Calculated net spin moments per atom for crystals that contain cobalt

For 8 crystals that contain cobalt, the net spin moments per atom were calculated with TASK, using VASP 6.6.1. The results are collected in the table that follows. Relaxation of the crystal structures preceded these calculations and was carried out with r2SCAN. The mean atomic mass in the table is not a result of the calculations. It follows directly from the chemical formula.

```
crystal              net moment per atom (μB)  mean atomic mass (u)
CoPt4 (I4/m)                             0.76                167.85
GaFeCo2 (Heusler)                        1.40                 60.86
AlGaFe2Co4 (P4/mmm)                      1.33                 55.52
AlGaFe2Co4 (P4/nmm)                      1.34                 55.52
AlFeCo2 (Heusler)                        1.28                 50.17
BaCoF6 (R-3m)                            0.62                 38.78
SrCoF6 (R-3m)                            0.62                 32.57
CaCoF6 (R-3m)                            0.62                 26.62
```

Broadly speaking, mean atomic mass and net spin moment per atom increase together in this table. One departure from the rule concerns CoPt4 and AlGaFe2Co4 (P4/nmm). Although CoPt4 has the higher mean atomic mass (167.85 u, compared with 55.52 u), its net spin moment per atom of 0.76 μB is smaller than the 1.34 μB of AlGaFe2Co4 (P4/nmm). The 4 crystals that contain iron have a mean net spin moment per atom of 1.34 μB, the others one of 0.66 μB.